We calculated the formation energy, lattice parameter a and density of 8 crystals of space group P-43m that contain arsenic with SCAN, using VASP 6.6.1. The results are listed below.

| crystal | formation energy (eV/atom) | a (Å) | density (g/cm³) |
|---|---|---|---|
| Si3As4 | -0.0334 | 5.3144 | 4.25 |
| In4As3P | -0.3227 | 6.0355 | 5.40 |
| In4SbAs3 | -0.2720 | 6.2034 | 5.61 |
| Al4As3P | -0.6335 | 5.6197 | 3.40 |
| Ga4SbAs3 | -0.2914 | 5.7909 | 5.35 |
| GaIn3As4 | -0.3219 | 5.9797 | 5.54 |
| Ga4As3P | -0.3925 | 5.6076 | 5.03 |
| Al4SbAs3 | -0.4713 | 5.7973 | 3.87 |

Compared pair by pair, the crystal whose density is higher usually has the larger lattice parameter a too. The tendency does not hold for Si3As4 and Al4As3P. Although Si3As4 has a higher density (4.25 g/cm³ against 3.40 g/cm³), its lattice parameter a of 5.3144 Å is smaller than the 5.6197 Å of Al4As3P. The density increases at every step of the series Al4SbAs3 3.87 g/cm³, Ga4SbAs3 5.35 g/cm³, In4SbAs3 5.61 g/cm³, where only one element changes down a group.